Data brief on strontium-doped crystals that contain oxygen: distance to the site's neighbours and gap between filled and empty levels

This brief covers 18 strontium-doped crystals that contain oxygen. The distance to the site's neighbours and gap between filled and empty levels in the table come from my r2SCAN calculations in the unnamed plane-wave code.

| crystal | crystal structure | defect | mean distance to neighbours (Å) | gap between filled and empty levels (eV) |
|---|---|---|---|---|
| PbTiO3 | P4mm | Sr-doped, cell of 40 atoms | 2.3826 | 0.000 |
| CaAl2O4 | P2_1/m | Sr-doped, cell of 28 atoms | 2.4932 | 5.582 |
| YTaO4 | C2/c | Sr-doped, cell of 24 atoms | 2.5034 | 0.000 |
| Ca2NbBiO6 | Amm2 | Sr-doped, cell of 40 atoms | 2.5182 | 3.495 |
| K3TaO8 | I-42m | Sr-doped, cell of 24 atoms | 2.5245 | 0.000 |
| Y2Si2O7 | C2/m | Sr-doped, cell of 33 atoms | 2.5284 | 0.044 |
| CaHf2PbO6 | Imm2 | Sr-doped, cell of 40 atoms | 2.5603 | 3.851 |
| BaCaW2O8 | I-4 | Sr-doped, cell of 48 atoms | 2.6365 | 4.830 |
| BaSb2O6 | P-31m | Sr-doped, cell of 54 atoms | 2.6421 | 3.761 |
| LaN3O6 | R3m | Sr-doped, cell of 50 atoms | 2.6582 | 0.000 |
| NaHO | P2_1/m | Sr-doped, cell of 48 atoms | 2.6688 | 0.000 |
| LiLa2FeO6 | R-3 | Sr-doped, cell of 40 atoms | 2.6790 | 0.000 |
| BaZnSO | Cmcm | Sr-doped, cell of 32 atoms | 2.7368 | 2.729 |
| KLiTaNbO6 | R3 | Sr-doped, cell of 40 atoms | 2.7583 | 0.000 |
| KNbO3 | P4mm | Sr-doped, cell of 40 atoms | 2.7785 | 0.000 |
| BaTiO3 | P4mm | Sr-doped, cell of 40 atoms | 2.8027 | 2.237 |
| Ba2ZrO4 | I4/mmm | Sr-doped, cell of 35 atoms | 2.8284 | 3.643 |
| Ba2ZrTiO6 | P4mm | Sr-doped, cell of 30 atoms | 2.8851 | 2.883 |

There is no evident trend connecting the gap between filled and empty levels with the distance to the site's neighbours in these data. Mean gap between filled and empty levels: 4.439 eV for the 4 crystals that contain calcium, 1.093 eV for all others.